This table holds mean nearest-neighbour distance, effective electron mass and effective hole mass of 6 crystals of space group P2/m, all worked out by calculation in VASP with PBE+D3(BJ).

```
crystal   mean nearest-neighbour distance (Å)  electron mass (mₑ)  hole mass (mₑ)
Bi4Se3S3                                2.810                0.15           0.199
Sb2TeSeS                                2.796                0.12           0.177
HfSeS                                   2.580                0.39           0.336
ZrSn3S8                                 2.568                0.55           0.472
SiSnS4                                  2.379                0.30           0.628
AgAsH4O4                                1.242                0.66           1.394
```

A larger effective hole mass tends to go with a smaller mean nearest-neighbour distance, though not in every case. Bi4Se3S3 and Sb2TeSeS are an exception. The effective hole mass of Bi4Se3S3, 0.199 mₑ, exceeds that of Sb2TeSeS, 0.177 mₑ, yet the mean nearest-neighbour distance of Bi4Se3S3 is larger: 2.810 Å against 2.796 Å. Bi4Se3S3 has the largest mean nearest-neighbour distance in the table, at 2.810 Å, and AgAsH4O4 the smallest, at 1.242 Å.